## Crystals that contain bismuth compared by density, band gap and volume per atom

Unnamed-code calculations at the r2SCAN+D3(BJ) level gave the density, band gap and volume per atom of 9 crystals that contain bismuth shown in the table.

| crystal | structure | density (g/cm³) | band gap (eV) | volume per atom (Å³) |
|---|---|---|---|---|
| Bi4Te5Se | R3m | 7.591 | 0.710 | 33.97 |
| Bi2Se3 | R-3m | 7.495 | 0.644 | 29.02 |
| Bi2TeSeS | R3m | 7.312 | 1.226 | 29.82 |
| BiSbTe3 | P2_1/m | 6.986 | 0.505 | 33.92 |
| Mg2BiSb3O12 | Cmm2 | 6.554 | 1.233 | 11.47 |
| LaBiS2O | P4/nmm | 6.265 | 1.117 | 22.69 |
| AlInBiAs | R3m | 5.936 | 0.000 | 29.77 |
| BiSbS2I2 | Pmn2_1 | 5.859 | 1.912 | 30.64 |
| K3Li3Bi2 | P-6m2 | 3.470 | 0.646 | 33.27 |

Bi4Te5Se has the highest density (7.591 g/cm³) and K3Li3Bi2 the lowest (3.470 g/cm³). No clear relation between the density and the volume per atom can be seen in this table. The relation used here is that density is the mean atomic mass divided by the volume per atom, times 1.6605 when the mass is in u, the volume in Å³ and the density in g/cm³.